Crystals of three elements: mean nearest-neighbour distance, elastic constant C11 and elastic constant C33

The table below lists the mean nearest-neighbour distance, elastic constant C11 and elastic constant C33 of 12 crystals of three elements, all calculated with PET-OMat-S in UPET 0.3.1.

| crystal | mean nearest-neighbour distance (Å) | C11 (GPa) | C33 (GPa) |
|---|---|---|---|
| Ba3NaP (P6_3/mmc) | 3.399 | 18 | 30 |
| Cd2BiCl (R-3m) | 3.067 | 19 | 46 |
| ScAlP2 (P3m1) | 2.429 | 92 | 105 |
| PtRhPb4 (I422) | 2.978 | 103 | 110 |
| ZrFe2Sn2 (I4/mmm) | 2.711 | 124 | 142 |
| Hf2AlCu (P4/mmm) | 2.844 | 153 | 153 |
| In4CoCu7 (P-3m1) | 2.649 | 168 | 173 |
| Co7Pd2Sn3 (P3m1) | 2.524 | 218 | 227 |
| Nb3AlRu2 (P4/mmm) | 2.768 | 290 | 213 |
| CoNiPt (I4mm) | 2.523 | 360 | 250 |
| HfMoN2 (P312) | 2.236 | 417 | 627 |
| Ta2NbC3 (P-3m1) | 2.230 | 524 | 487 |

The elastic constant C33 and the mean nearest-neighbour distance tend to move in opposite directions: crystals with a higher elastic constant C33 usually have a smaller mean nearest-neighbour distance. Nb3AlRu2 and ScAlP2 go against this. Although Nb3AlRu2 has the higher elastic constant C33 of the two (213 GPa and 105 GPa), its mean nearest-neighbour distance of 2.768 Å is larger than the 2.429 Å of ScAlP2. The mean nearest-neighbour distance ranges from 2.230 Å for Ta2NbC3 up to 3.399 Å for Ba3NaP.